Calculated density, mean nearest-neighbour distance and formation energy of crystals that contain gold

The table below lists the density, mean nearest-neighbour distance and formation energy of 8 crystals that contain gold, all calculated with MACE-MPA-0 in MACE.

| crystal | structure | density (g/cm³) | mean nearest-neighbour distance (Å) | formation energy (eV/atom) |
|---|---|---|---|---|
| Ni2AuBi | F-43m | 12.66 | 2.8147 | 0.31 |
| AgAuPb2 | Heusler | 12.14 | 3.1733 | 0.04 |
| Au5Sn | C2 | 16.07 | 2.9574 | -0.03 |
| GaAuTe2 | C2/m | 8.63 | 2.9107 | -0.15 |
| AuO | C2/c | 10.54 | 2.0368 | -0.17 |
| KAuC2N2 | R-3 | 3.39 | 1.5867 | -0.18 |
| GaAuSe2 | P3m1 | 6.69 | 2.4939 | -0.26 |
| Cr4InAuS8 | F-43m | 4.76 | 2.4239 | -0.62 |

On the whole, the mean nearest-neighbour distance is larger where the density is higher. This is a tendency, not a strict law. One departure from the rule is found in AuO, whose density of 10.54 g/cm³ is higher than the 6.69 g/cm³ of GaAuSe2, while its mean nearest-neighbour distance of 2.0368 Å is smaller than the 2.4939 Å of GaAuSe2. The largest mean nearest-neighbour distance in the table belongs to AgAuPb2 (3.1733 Å), the smallest to KAuC2N2 (1.5867 Å).